## Volume per atom, maximum zone-centre phonon frequency without LO shift, shear modulus and minimum optical phonon frequency of crystals that contain silicon: calculated values

This table collects volume per atom, maximum zone-centre phonon frequency without LO shift, shear modulus and minimum optical phonon frequency for 12 crystals that contain silicon, all obtained from MACE-MPA-0 calculations in MACE.

| crystal | volume per atom (Å³) | max. phonon at Γ, no LO shift (cm⁻¹) | shear modulus (GPa) | min. optical phonon at Γ (cm⁻¹) |
|---|---|---|---|---|
| NaCdSi (P4/nmm) | 24.199 | 204 | 14.2 | 82.5 |
| ZrHfSi4 (Amm2) | 16.402 | 407 | 106.3 | 118.6 |
| Zr2VRu3Si3 (Amm2) | 15.294 | 405 | 86.2 | 112.0 |
| Zr2TiTaSi8 (P2) | 15.273 | 344 | 99.3 | 101.7 |
| PtRuSiGe (Pmc2_1) | 15.240 | 365 | 65.8 | 72.0 |
| Ni3PdSi8 (P4/mmm) | 14.202 | 321 | 32.1 | 27.2 |
| NiPdSi (P3m1) | 13.493 | 351 | 40.2 | 109.3 |
| NbV2Si6 (C222) | 13.321 | 408 | 145.8 | 178.8 |
| Ni4Si3Sn (R3) | 12.644 | 344 | 25.3 | 95.3 |
| TaSiC2 (Pm) | 12.284 | 694 | 62.2 | 47.8 |
| Ni3RuSi3Ge (R3) | 12.104 | 326 | 66.7 | 111.7 |
| TiNbSiGeO8 (I-4m2) | 10.861 | 918 | 73.1 | 140.1 |

NbV2Si6 has the highest shear modulus in the table, 145.8 GPa, and NaCdSi the lowest, 14.2 GPa. The shear modulus and the minimum optical phonon frequency tend to rise together. Where the shear modulus is higher, the minimum optical phonon frequency is mostly higher. Compare TaSiC2 and Ni4Si3Sn. The shear modulus is 62.2 GPa for TaSiC2 and 25.3 GPa for Ni4Si3Sn, and the minimum optical phonon frequency is 47.8 cm⁻¹ for TaSiC2 and 95.3 cm⁻¹ for Ni4Si3Sn. The crystal with the higher shear modulus thus has the lower minimum optical phonon frequency, against the tendency. The 4 crystals that contain nickel have a mean shear modulus of 41.1 GPa. The others average 81.6 GPa.